# Bulk modulus, mean nearest-neighbour distance and estimated Vickers hardness of crystals that contain antimony

Below are calculated values of the bulk modulus, mean nearest-neighbour distance and estimated Vickers hardness for 13 crystals that contain antimony. The method throughout was SevenNet-0, run in SevenNet.

```json
[
  {"crystal": "Al4BSb2As3", "structure": "Imm2", "bulk modulus (GPa)": 71, "mean nearest-neighbour distance (Å)": 2.37, "estimated Vickers hardness (GPa)": 4},
  {"crystal": "AlGa7SbP7", "structure": "Cm", "bulk modulus (GPa)": 71, "mean nearest-neighbour distance (Å)": 2.39, "estimated Vickers hardness (GPa)": 4},
  {"crystal": "Al6SbAs4P", "structure": "Cm", "bulk modulus (GPa)": 68, "mean nearest-neighbour distance (Å)": 2.45, "estimated Vickers hardness (GPa)": 5},
  {"crystal": "AlGa3SbAs3", "structure": "Pm", "bulk modulus (GPa)": 53, "mean nearest-neighbour distance (Å)": 2.51, "estimated Vickers hardness (GPa)": 3},
  {"crystal": "Ga2In2SbP3", "structure": "Cm", "bulk modulus (GPa)": 49, "mean nearest-neighbour distance (Å)": 2.50, "estimated Vickers hardness (GPa)": 3},
  {"crystal": "Al2Ga2Sb3As", "structure": "Cm", "bulk modulus (GPa)": 48, "mean nearest-neighbour distance (Å)": 2.59, "estimated Vickers hardness (GPa)": 3},
  {"crystal": "Al2GaInSb4", "structure": "I-42m", "bulk modulus (GPa)": 43, "mean nearest-neighbour distance (Å)": 2.72, "estimated Vickers hardness (GPa)": 2},
  {"crystal": "GaIn4Sb2As3", "structure": "Cm", "bulk modulus (GPa)": 42, "mean nearest-neighbour distance (Å)": 2.66, "estimated Vickers hardness (GPa)": 2},
  {"crystal": "In2SbP", "structure": "P-4m2", "bulk modulus (GPa)": 41, "mean nearest-neighbour distance (Å)": 2.68, "estimated Vickers hardness (GPa)": 2},
  {"crystal": "GaIn4Sb3As2", "structure": "Cm", "bulk modulus (GPa)": 40, "mean nearest-neighbour distance (Å)": 2.69, "estimated Vickers hardness (GPa)": 2},
  {"crystal": "Ga5InSb6", "structure": "R3", "bulk modulus (GPa)": 39, "mean nearest-neighbour distance (Å)": 2.71, "estimated Vickers hardness (GPa)": 2},
  {"crystal": "In4Sb2AsP", "structure": "Pc", "bulk modulus (GPa)": 38, "mean nearest-neighbour distance (Å)": 2.68, "estimated Vickers hardness (GPa)": 2},
  {"crystal": "Ga2InSb3", "structure": "Cm", "bulk modulus (GPa)": 38, "mean nearest-neighbour distance (Å)": 2.73, "estimated Vickers hardness (GPa)": 2}
]
```

Where the estimated Vickers hardness is higher, the bulk modulus is mostly higher as well, though not in every case. Compare Al6SbAs4P and Al4BSb2As3. Although Al6SbAs4P has the higher estimated Vickers hardness (5 GPa, with 4 GPa for Al4BSb2As3), its bulk modulus is lower, at 68 GPa against 71 GPa. The 8 crystals that contain indium have a mean bulk modulus of 41 GPa, against 62 GPa for the others.